### Crystals of space group R3m that contain selenium: band gaps

Listed below are 10 crystals of space group R3m that contain selenium together with their band gaps, as calculated in SIESTA at the WC level. Bear in mind that the mean atomic mass is a property of the formula alone and not an output of the calculations.

| crystal | mean atomic mass (u) | band gap (eV) |
|---|---|---|
| CdHgTeSe | 129.9 | 0.0 |
| ZnCdSe2 | 83.9 | 0.7 |
| LiSbSeO | 55.9 | 1.3 |
| Zn5Se4S | 67.5 | 1.4 |
| NaSbSeO | 59.9 | 1.3 |
| Zn3Cd2Se2S3 | 67.5 | 0.8 |
| Mg2Zn3Se2S3 | 49.9 | 1.9 |
| CuSbSeO | 70.1 | 0.3 |
| Zn3CdSeS3 | 60.5 | 1.6 |
| Mg3Hg2SeS4 | 68.1 | 0.3 |

For the band gap, the extremes are Mg2Zn3Se2S3 (1.9 eV) and CdHgTeSe (0.0 eV), the former being the largest and the latter the smallest. The mean atomic mass and the band gap tend to move in opposite directions: a higher mean atomic mass mostly goes with a smaller band gap. The trend does not hold for Zn3CdSeS3 and LiSbSeO. Although the mean atomic mass of Zn3CdSeS3 is higher (60.5 u against 55.9 u), its band gap of 1.6 eV is larger than the 1.3 eV of LiSbSeO. Although Zn5Se4S and Mg3Hg2SeS4 are almost matched in mean atomic mass (67.5 u versus 68.1 u), they are well apart in band gap (1.4 eV versus 0.3 eV).

With WC, calculated band gaps tend to fall below the measured values.